GPAW 26.7.0 was used with r2SCAN to calculate distance to the site's neighbours and change in volume per atom. The calculations cover 8 point defects in crystals that contain oxygen. The table below gives the results.

```
crystal	crystal structure	defect	mean distance to neighbours (Å)	change in volume (%)
Ba2PbO4	I4/mmm	25% F	2.5089	8.6
BaAl2O4	P6_322	S-doped, cell of 42 atoms	2.2392	4.3
MgO	rock salt	Zn-doped, cell of 32 atoms	2.1297	0.3
MgZn2Cd3O6	P3m1	In-doped, cell of 36 atoms	2.1013	1.8
HfWO5	Pm	20% N, +2% biaxial strain in the (100) plane	1.9940	1.2
HfGe3O8	Cmmm	12.5% N	1.9708	1.7
TiNbO4	Imm2	25% N	1.9662	-1.5
ZnCd3O4	P-43m	Al-doped, cell of 32 atoms	1.7954	-0.8
```

As a rule, the distance to the site's neighbours is larger in crystals whose change in volume per atom is larger. Compare HfGe3O8 with 12.5% N with Zn-doped MgO. The change in volume per atom is 1.7 % for HfGe3O8 with 12.5% N and 0.3 % for Zn-doped MgO, so it is larger for HfGe3O8 with 12.5% N. The distance to the site's neighbours is 1.9708 Å for HfGe3O8 with 12.5% N and 2.1297 Å for Zn-doped MgO, which is smaller for HfGe3O8 with 12.5% N. The largest change in volume per atom in the table is that of Ba2PbO4 with 25% F, 8.6 %. The smallest is that of TiNbO4 with 25% N, -1.5 %.